**Maximum atomic spin moment and degree of spin polarisation near the Fermi level of crystals of four elements**

For 12 crystals of four elements we calculated the maximum atomic spin moment and degree of spin polarisation near the Fermi level with MS2, using VASP, and the results are collected in the table below. Each structure was first relaxed with PBEsol, and these calculations started from the result. The mean atomic mass is not a result of the calculations but follows directly from the formula.

```
crystal	structure	mean atomic mass (u)	max. spin moment of an atom (μB)	degree of spin polarisation (%)
MnGa2SnO6	P-6m2	40.9	3.7	14.6
MnGa2PbO6	P-6m2	49.8	3.7	24.7
MnWSeS	P3m1	87.5	3.6	2.6
MnCoNiPt	Pmmm	91.9	3.4	26.5
NbCrWN3	Imm2	61.8	2.6	20.3
TaNbCrN3	Imm2	61.3	2.5	15.2
TiVCu3Pb3	P4mm	113.9	2.1	38.3
TiVCd3Cu3	P4mm	78.3	2.0	31.0
AlCoNiPt	Pmmm	84.9	1.6	63.0
MnMoSeS	P3m1	65.5	1.6	16.5
La2VNiO6	P4/mmm	48.3	1.4	99.9
La2VCuO6	P4/mmm	48.8	1.0	68.5
```

The 5 crystals that contain manganese have a mean maximum atomic spin moment of 3.2 μB, compared with 1.9 μB for the others. There is a general tendency for the maximum atomic spin moment to be smaller where the degree of spin polarisation near the Fermi level is higher. MnGa2PbO6 and TaNbCrN3 run against this tendency. Although the degree of spin polarisation near the Fermi level of MnGa2PbO6 is higher, 24.7 % as against 15.2 %, its maximum atomic spin moment (3.7 μB) is larger than that of TaNbCrN3 (2.5 μB). A further case is MnCoNiPt compared with MnMoSeS: the degree of spin polarisation near the Fermi level of MnCoNiPt is higher (26.5 % against 16.5 %), and still its maximum atomic spin moment of 3.4 μB is larger than the 1.6 μB found for MnMoSeS.